I ran RS-DDH calculations in the unnamed plane-wave code for 8 crystals of four elements, and the table gives the resulting band gaps. Before these runs, the structures had already been relaxed with r2SCAN. The mean atomic mass did not need a calculation and simply followed from the chemical formula.

```
crystal     structure  mean atomic mass (u)  band gap (eV)
AlIn3As2P2        R3m                 72.90          1.067
NaGaSnS4          I-4                 48.52          3.972
AlGa3As2P2        R3m                 55.99          1.865
LiGaSnS4          I-4                 46.23          3.751
SrCaTi2O6          R3                 31.94          5.940
GaAuSnS4          I-4                 73.38          1.844
GaAgSnS4          I-4                 60.65          2.727
HfZn2SiO6          R3                 43.33          6.031
```

There was a general tendency for a higher mean atomic mass to go with a smaller band gap. NaGaSnS4 and LiGaSnS4 did not fit this. The mean atomic mass of NaGaSnS4 was higher (48.52 u against 46.23 u), but its band gap was larger, 3.972 eV against 3.751 eV. In terms of band gap, HfZn2SiO6 was at the top with 6.031 eV and AlIn3As2P2 at the bottom with 1.067 eV.